The effective electron mass and band gap of crystals that contain lanthanum

We calculated the effective electron mass and band gap for 13 crystals that contain lanthanum with PBEsol in SIESTA, and the results are listed below. A different method, PBE, was used earlier to relax the crystal structures. Unlike the other columns, the mean atomic mass is not calculated from the crystal structure but from the formula alone.

<table>
<tr><th>crystal</th><th>mean atomic mass (u)</th><th>electron mass (mₑ)</th><th>band gap (eV)</th></tr>
<tr><td>KLaSn2O6 (Amm2)</td><td>51.1</td><td>0.2</td><td>0.84</td></tr>
<tr><td>LaAl2BiO6 (R32)</td><td>49.8</td><td>0.3</td><td>2.54</td></tr>
<tr><td>RbLaZrHfO6 (Amm2)</td><td>59.0</td><td>0.7</td><td>3.07</td></tr>
<tr><td>LaYAl2O6 (Pm)</td><td>37.8</td><td>0.5</td><td>2.07</td></tr>
<tr><td>SrLiLaSn3O9 (P3m1)</td><td>48.9</td><td>0.2</td><td>0.61</td></tr>
<tr><td>LiLaHfTiO6 (F-43m)</td><td>46.8</td><td>0.6</td><td>2.28</td></tr>
<tr><td>LaAl2BiO6 (P4/mmm)</td><td>49.8</td><td>0.4</td><td>2.78</td></tr>
<tr><td>LaYAl2O6 (Imm2)</td><td>37.8</td><td>0.8</td><td>4.10</td></tr>
<tr><td>La2ScInO6 (P4/mmm)</td><td>53.4</td><td>0.8</td><td>2.51</td></tr>
<tr><td>LaLuO3 (P3m1)</td><td>72.4</td><td>1.1</td><td>3.98</td></tr>
<tr><td>LaLu2YO6 (Pm)</td><td>67.4</td><td>0.5</td><td>3.41</td></tr>
<tr><td>LaScO3 (P3m1)</td><td>46.4</td><td>1.0</td><td>3.43</td></tr>
<tr><td>LaScAl2O6 (P-3m1)</td><td>33.4</td><td>0.4</td><td>3.37</td></tr>
</table>

As a general tendency, the band gap is larger where the effective electron mass is larger. La2ScInO6 and LaLu2YO6 go against this. With 0.8 mₑ, La2ScInO6 has the larger effective electron mass (for LaLu2YO6 it is 0.5 mₑ), but the band gap of La2ScInO6, 2.51 eV, is smaller than that of LaLu2YO6, 3.41 eV.

LiLaHfTiO6 and LaScAl2O6 are another exception: LiLaHfTiO6 has the larger effective electron mass (0.6 mₑ against 0.4 mₑ), yet its band gap is smaller than that of LaScAl2O6 (2.28 eV against 3.37 eV). Of all the crystals in the table, LaYAl2O6 (Imm2) has the largest band gap, 4.10 eV, and SrLiLaSn3O9 has the smallest, 0.61 eV.